# Computed band gap, bulk modulus and Young's modulus of crystals that contain arsenic

The table lists 9 crystals that contain arsenic. For each, it gives the band gap, bulk modulus and Young's modulus. The values were calculated with GFN1-xTB in tblite 0.8.0.

```
crystal      structure  band gap (eV)  bulk modulus (GPa)  Young's modulus (GPa)
B3As2N          Cmc2_1           2.85               205.6                    410
B4AsP3              Cm           2.29               159.3                    316
B4AsP3           P-43m           1.84               158.9                    312
B4AsP3           I-42m           1.84               158.7                    312
B4As3P           P-43m           1.43               156.4                    305
B4As3N           P-43m           1.42               183.8                    351
BAs        zinc blende           1.25               157.9                    304
AlB3As2N2         P3m1           0.00               168.0                    211
B3AsN2            C2/m           0.00               129.9                    195
```

A higher Young's modulus generally went with a higher bulk modulus. This was a tendency, not a strict rule. B4AsP3 (I-42m) went against this. Its Young's modulus was higher than that of AlB3As2N2 (312 GPa against 211 GPa). Yet its bulk modulus was lower: 158.7 GPa against 168.0 GPa. B3As2N had the highest bulk modulus in the table, 205.6 GPa. B3AsN2 had the lowest, 129.9 GPa.